This table lists 13 crystals that contain arsenic together with their minimum direct gap, mean nearest-neighbour distance and formation energy, each computed with PBE+D3 as implemented in CP2K.

```
crystal,structure,minimum direct gap (eV),mean nearest-neighbour distance (Å),formation energy (eV/atom)
K2NaAlAs2,Ibam,1.5,2.881,-0.6281
Mg3As2,Pn-3m,0.5,2.680,-0.3664
AlIn7AsP7,Pm,0.5,2.520,-0.3026
AlGa2SbAs2,Cm,0.4,2.507,-0.3179
AlIn2AsP2,P3m1,0.5,2.488,-0.3428
Al4SbAs2P,P-42m,0.7,2.462,-0.4207
Al5In2As5P2,R3m,0.8,2.456,-0.4371
Al2InAs2P,Cm,1.3,2.444,-0.4515
Al4SbAsP2,Pmm2,0.7,2.442,-0.4564
AlGa2As2P,I-4m2,1.2,2.429,-0.4372
AlBAs2,P3m1,0.3,2.217,-0.0193
Cd2As2O7,C2/m,1.8,1.811,-1.1757
Al2B2AsN3,Pmm2,1.1,1.692,-0.4114
```

On the whole, the data show an inverse tendency, with a smaller minimum direct gap mostly found alongside a higher formation energy. Comparing Al2B2AsN3 with Al4SbAsP2 illustrates a departure from the trend. With a formation energy of −0.4114 eV/atom against −0.4564 eV/atom, Al2B2AsN3 might be expected to follow the pattern, yet its minimum direct gap of 1.1 eV is larger than the 0.7 eV found for Al4SbAsP2. Across the table, the minimum direct gap spans from 0.3 eV in AlBAs2 up to 1.8 eV in Cd2As2O7.